Density and formation energy for crystals of three elements

For 11 crystals of three elements, the density and formation energy below were calculated with AM05 using VASP 6.6.1.

| crystal | structure | density (g/cm³) | formation energy (eV/atom) |
|---|---|---|---|
| HfWN2 | Cm | 15.2 | −0.925 |
| Pt2SiGe | P4/mmm | 13.4 | −0.320 |
| Hf3TiB4 | Cmmm | 9.9 | −0.369 |
| TaNb2C3 | R32 | 9.8 | −0.151 |
| LaGa3Pt | I4mm | 9.2 | −0.846 |
| ZnNiCu2 | P4/mmm | 9.1 | −0.136 |
| TaV3C4 | Pm-3m | 8.4 | −0.477 |
| MgGa3Pt | I4mm | 8.1 | −0.405 |
| Mo3Si5Ge | Cm | 6.9 | −0.582 |
| MgZnSe2 | Imma | 5.3 | −0.784 |
| CsBSe3 | P2_1/c | 4.2 | −0.585 |

The formation energy shows no clear dependence on the density in these data. LaGa3Pt and ZnNiCu2 are close in density, at 9.2 g/cm³ and 9.1 g/cm³, yet far apart in formation energy, at −0.846 eV/atom and −0.136 eV/atom. Of these crystals, ZnNiCu2 has the highest formation energy, at −0.136 eV/atom, and HfWN2 the lowest formation energy, at −0.925 eV/atom.